The table below holds the band gaps of 9 crystals that contain fluorine, obtained from LDA calculations performed in Quantum ESPRESSO. Before the calculations, each crystal structure was relaxed with rev-vdW-DF2. The column of mean atomic mass is derived from the formula alone.

```
crystal          band gap (eV)  mean atomic mass (u)
GePbI2F2 (R-3m)            1.3                    95
PbIF (P4/nmm)              1.6                   118
BaGeI2F2 (R-3m)            1.6                    84
ScInH2F2 (R3m)             0.6                    33
MoSbF (P-6m2)              0.0                    79
NaScH2F2 (R3m)             3.0                    18
Co2PF (R3m)                0.0                    42
Sn4AsClF4 (Cm)             0.4                    66
PtAsF (P3m1)               0.4                    96
```

Knowing the mean atomic mass of a crystal in this table says little about its band gap.